## Calculated maximum gap near the Fermi level and change in volume per atom of hafnium-doped crystals that contain nitrogen

For 13 hafnium-doped crystals that contain nitrogen, the maximum gap near the Fermi level and change in volume per atom were determined by calculation. The method was PBE and the code was VASP.

| crystal | crystal structure | defect | max. gap near the Fermi level (eV) | change in volume (%) |
|---|---|---|---|---|
| TaNbN2 | Imm2 | Hf-doped, cell of 36 atoms | 0.4 | 0.4 |
| ScInN2 | R-3m | Hf-doped, cell of 28 atoms | 1.8 | 0.6 |
| Sc2GaN3 | C2/m | Hf-doped, cell of 24 atoms | 0.8 | 0.2 |
| YSc2AlN4 | P2/m | Hf-doped, cell of 32 atoms | 0.3 | -2.0 |
| Sc2InN3 | P-3m1 | Hf-doped, cell of 36 atoms | 0.5 | 0.1 |
| Y3SiBrN4 | P-43m | Hf-doped, cell of 36 atoms | 1.6 | -1.0 |
| YSc2InN4 | I-4m2 | Hf-doped, cell of 32 atoms | 0.8 | 0.4 |
| ScAlN2 | P4/mmm | Hf-doped, +2% biaxial strain in the (001) plane, cell of 32 atoms | 0.8 | 0.2 |
| ScAl3N4 | Cm | Hf-doped, cell of 32 atoms | 2.9 | 0.6 |
| Sc2AlN3 | P2/m | Hf-doped, cell of 24 atoms | 0.4 | 0.1 |
| Ge3N4 | I-43d | Hf-doped, cell of 28 atoms | 1.3 | 2.5 |
| ScAlGa2N4 | P3m1 | Hf-doped, cell of 32 atoms | 2.2 | 0.6 |
| Si3Ge3N8 | R3 | Hf-doped, cell of 28 atoms | 2.4 | 4.0 |

Of the crystals considered, Hf-doped ScAl3N4 has the largest maximum gap near the Fermi level, at 2.9 eV, whereas Hf-doped YSc2AlN4 has the smallest, at 0.3 eV. On the whole, the data show a positive tendency, with a larger change in volume per atom mostly found alongside a larger maximum gap near the Fermi level. Hf-doped Y3SiBrN4 and Hf-doped TaNbN2 run counter to this tendency. The maximum gap near the Fermi level of Hf-doped Y3SiBrN4 (1.6 eV) exceeds that of Hf-doped TaNbN2 (0.4 eV), whereas the change in volume per atom of Hf-doped Y3SiBrN4 (-1.0 %) is smaller than that of Hf-doped TaNbN2 (0.4 %).